The table lists the minimum optical phonon frequency and Young's modulus of 15 crystals of four elements. The values were calculated with PET-OMat-S in UPET 0.3.1.

| crystal | min. optical phonon at Γ (cm⁻¹) | Young's modulus (GPa) |
|---|---|---|
| Ba3CaMn4O12 (P-3m1) | -202.75 | 161.60 |
| ZnHg4Te3S2 (R3m) | 16.31 | 40.37 |
| TlAgTeS (P1) | 23.21 | 34.29 |
| BeAg2SnS4 (I-4) | 37.74 | 56.24 |
| CoPt2Mo3Si3 (P3m1) | 48.24 | 104.02 |
| Pd2Pt3RuSi3 (Amm2) | 63.55 | 175.00 |
| MnFe2Pd7Pt2 (Pmm2) | 68.75 | 172.59 |
| HfTi5W2C8 (C2/m) | 69.34 | 448.83 |
| LiInCo4Se8 (F-43m) | 80.39 | 44.69 |
| Zr3CoNi4Si4 (Pm) | 81.70 | 178.45 |
| Cu2Ru2SbAs (P4mm) | 92.07 | 89.54 |
| ZrMn2Ru4Mo (R-3m) | 96.49 | 193.64 |
| Co4Ni4Si3Ge (Pm) | 117.88 | 212.10 |
| TiCo2MoSi2 (P2_1/m) | 141.61 | 281.21 |
| Ti3CrCN3 (Pm) | 230.53 | 415.78 |

The minimum optical phonon frequency ranges from -202.75 cm⁻¹ for Ba3CaMn4O12 to 230.53 cm⁻¹ for Ti3CrCN3. The table shows a tendency. The higher the Young's modulus, the higher the minimum optical phonon frequency, in most cases. Compare Ba3CaMn4O12 and LiInCo4Se8. The Young's modulus is 161.60 GPa for Ba3CaMn4O12 and 44.69 GPa for LiInCo4Se8. The minimum optical phonon frequency is -202.75 cm⁻¹ for Ba3CaMn4O12 and 80.39 cm⁻¹ for LiInCo4Se8. So Ba3CaMn4O12 has the higher Young's modulus but the lower minimum optical phonon frequency. An additional exception involves Pd2Pt3RuSi3 and Cu2Ru2SbAs. Pd2Pt3RuSi3 has a higher Young's modulus, with 175.00 GPa against 89.54 GPa for Cu2Ru2SbAs. Its minimum optical phonon frequency of 63.55 cm⁻¹ is nevertheless lower than the 92.07 cm⁻¹ of Cu2Ru2SbAs. Some frequencies in the table are negative. By convention, these are imaginary frequencies. Their presence shows that the structure is not stable in this form.